The table below gives the minimum direct gap and ionisation energy for 15 films that contain potassium. All numbers come from HSE06 calculations run in VASP. The structures used here come from an earlier relaxation with PBE.

\begin{tabular}{lrrrr}
\hline
crystal & crystal structure & film & minimum direct gap (eV) & ionisation energy (eV) \\
\hline
KF(001) & – & 8 Å, K at the surface & 6.653 & 7.51 \\
RbKAu2(110) & Heusler & 8.7 Å & 1.194 & 3.68 \\
KCaCO3F(11-20) & P-6m2 & 12.9 Å & 5.510 & 7.02 \\
KCl(110) & rock salt & 20.3 Å & 5.564 & 6.77 \\
K2BrCl(11-20) & R-3m & 9.2 Å & 5.109 & 6.54 \\
KNa2F3(001) & – & 8 Å, Na at the surface & 6.706 & 8.16 \\
K4ZnP2(11-20) & R-3m & 11.3 Å & 1.114 & 2.98 \\
K2SiBrF5(110) & – & 12 Å, Br at the surface & 2.773 & 4.83 \\
K3P(0001) & P6\_3/mmc & 15.2 Å & 0.819 & 2.39 \\
K4NaCl5(100) & C2/m & 12.8 Å & 4.720 & 5.79 \\
KYS2(11-20) & R-3m & 6.1 Å & 2.849 & 4.88 \\
KScBr4(010) & Cmmm & 10.6 Å & 3.908 & 7.64 \\
K6BrCl5(110) & P2/m & 11.8 Å & 4.498 & 6.25 \\
K2IBr(110) & P4/mmm & 14.8 Å & 4.300 & 5.98 \\
KCdCl3(010) & Pnma & 8.1 Å & 5.070 & 8.11 \\
\hline
\end{tabular}

Of all crystals in the table, KNa2F3(001) has the highest ionisation energy, at 8.16 eV. K3P(0001) has the lowest ionisation energy, at 2.39 eV. In most cases, a larger minimum direct gap goes with a higher ionisation energy. The trend does not hold for K2BrCl(11-20) and KScBr4(010). K2BrCl(11-20) has a minimum direct gap of 5.109 eV, while KScBr4(010) has 3.908 eV. However, K2BrCl(11-20) has an ionisation energy of 6.54 eV, which is lower than the 7.64 eV of KScBr4(010).